## Films that contain silicon: electron affinity and ionisation energy

Calculations with AM05 in SIESTA provide the electron affinity and ionisation energy of the 17 films that contain silicon shown in the table below. The crystal structures had been relaxed beforehand with PBEsol.

```json
[
  {"crystal": "Lu2Si2O7(110)", "crystal structure": "C2/m", "film": "15.9 Å", "electron affinity (eV)": 2.225, "ionisation energy (eV)": 6.5},
  {"crystal": "MgSiN2(100)", "crystal structure": "Pna2_1", "film": "13.2 Å", "electron affinity (eV)": 2.233, "ionisation energy (eV)": 4.6},
  {"crystal": "SiGe(10-10)", "crystal structure": "wurtzite", "film": "6.8 Å, H-capped", "electron affinity (eV)": 3.294, "ionisation energy (eV)": 4.4},
  {"crystal": "ZnSiN2(100)", "crystal structure": "Pna2_1", "film": "10.5 Å", "electron affinity (eV)": 3.307, "ionisation energy (eV)": 5.5},
  {"crystal": "Si2Sn(101)", "crystal structure": "I4_1/amd", "film": "4.0 Å, H-capped", "electron affinity (eV)": 3.328, "ionisation energy (eV)": 4.6},
  {"crystal": "SiSn(010)", "crystal structure": "Cm", "film": "8.4 Å, H-capped", "electron affinity (eV)": 3.367, "ionisation energy (eV)": 4.4},
  {"crystal": "SiGeSn2(11-20)", "crystal structure": "R3m", "film": "8.5 Å, H-capped", "electron affinity (eV)": 3.519, "ionisation energy (eV)": 4.3},
  {"crystal": "Si3Ge2(001)", "crystal structure": "C2/m", "film": "16.0 Å, H-capped", "electron affinity (eV)": 3.595, "ionisation energy (eV)": 4.6},
  {"crystal": "CdSiCS(11-20)", "crystal structure": "P3m1", "film": "8.3 Å", "electron affinity (eV)": 3.778, "ionisation energy (eV)": 4.4},
  {"crystal": "SnGeSiC(11-20)", "crystal structure": "P3m1", "film": "3.7 Å", "electron affinity (eV)": 3.906, "ionisation energy (eV)": 4.7},
  {"crystal": "SiO2(100)", "crystal structure": "rutile", "film": "6.3 Å", "electron affinity (eV)": 4.173, "ionisation energy (eV)": 8.7},
  {"crystal": "SiGeAs2O(010)", "crystal structure": "Cc", "film": "12.7 Å", "electron affinity (eV)": 4.206, "ionisation energy (eV)": 5.1},
  {"crystal": "Si3Ge2C(11-20)", "crystal structure": "P3m1", "film": "3.6 Å", "electron affinity (eV)": 4.247, "ionisation energy (eV)": 4.8},
  {"crystal": "TiPdSi2(010)", "crystal structure": "Pmc2_1", "film": "4.8 Å", "electron affinity (eV)": 4.367, "ionisation energy (eV)": 4.6},
  {"crystal": "VNiSi(110)", "crystal structure": "half-Heusler", "film": "7.7 Å", "electron affinity (eV)": 4.515, "ionisation energy (eV)": 4.5},
  {"crystal": "Si3N4(0001)", "crystal structure": "P6_3/m", "film": "4.4 Å", "electron affinity (eV)": 4.551, "ionisation energy (eV)": 5.8},
  {"crystal": "SiC(100)", "crystal structure": "Ama2", "film": "8.6 Å", "electron affinity (eV)": 4.901, "ionisation energy (eV)": 4.9}
]
```

In these data, knowledge of the ionisation energy gives little indication of the electron affinity. At the extremes of the table are SiC(100), whose electron affinity of 4.901 eV is the largest electron affinity listed, and Lu2Si2O7(110), whose electron affinity of 2.225 eV is the smallest electron affinity.